# Lattice parameter a, effective electron mass and lattice parameter b across crystals of space group Amm2 that contain oxygen

This table covers 10 crystals of space group Amm2 that contain oxygen and gives lattice parameter a, effective electron mass and lattice parameter b for each. The values come from TPSS calculations run in VASP 6.6.1.

```
crystal       a (Å)  electron mass (mₑ)  b (Å)
Ba3HfTi2O9  12.0982               1.775  5.799
Ba3Ti2SnO9  12.1011               1.072  5.775
Ba3ZrTi2O9  12.1149               0.799  5.826
BaCaZr2O6    8.3208               0.737  5.878
BaCaHf2O6    8.2563               0.682  5.830
BaCaTi2O6    7.8550               0.654  5.585
KLaTi2O6     7.8684               0.627  5.546
KLaHf2O6     8.2779               0.601  5.793
ScTaGe2O6    7.9373               0.536  5.819
BaCaSn2O6    8.2046               0.187  5.801
```

No crystal in the table exceeds Ba3ZrTi2O9 in lattice parameter a, at 12.1149 Å. None falls below BaCaTi2O6, at 7.8550 Å. Where the lattice parameter a is larger, the effective electron mass is mostly larger too. BaCaSn2O6 and BaCaTi2O6 go against this. BaCaSn2O6 has the larger lattice parameter a (8.2046 Å against 7.8550 Å) but the smaller effective electron mass (0.187 mₑ against 0.654 mₑ).